Table of effective electron mass and static permittivity for crystals of space group Cmmm

Data: effective electron mass and static permittivity of 14 crystals of space group Cmmm, each value calculated in VASP with PBEsol.

| crystal | electron mass (mₑ) | static relative permittivity |
|---|---|---|
| GeTeO4 | 0.86 | 167.27 |
| ZrSiO4 | 0.57 | 27.87 |
| ZrGeO4 | 0.37 | 24.36 |
| Mg3ZnS4 | 0.27 | 22.35 |
| HfSiO4 | 0.52 | 21.77 |
| HfSiSn2O8 | 0.29 | 21.50 |
| ZrSnO4 | 0.37 | 19.42 |
| HfSnO4 | 0.33 | 16.95 |
| Si3SnO8 | 0.35 | 13.77 |
| SnSiO4 | 0.27 | 12.85 |
| Mg3ZnO4 | 0.30 | 12.68 |
| Si3GeO8 | 0.42 | 11.50 |
| RbKAl2F8 | 0.51 | 8.37 |
| LiAlF4 | 0.61 | 6.46 |

- Highest value of static permittivity: GeTeO4, 167.27. Lowest value: LiAlF4, 6.46.
- For these crystals, the static permittivity gives no clear indication of the effective electron mass.
- Averaged over the 3 crystals that contain germanium, the static permittivity is 67.71. Averaged over the others, it is 16.73.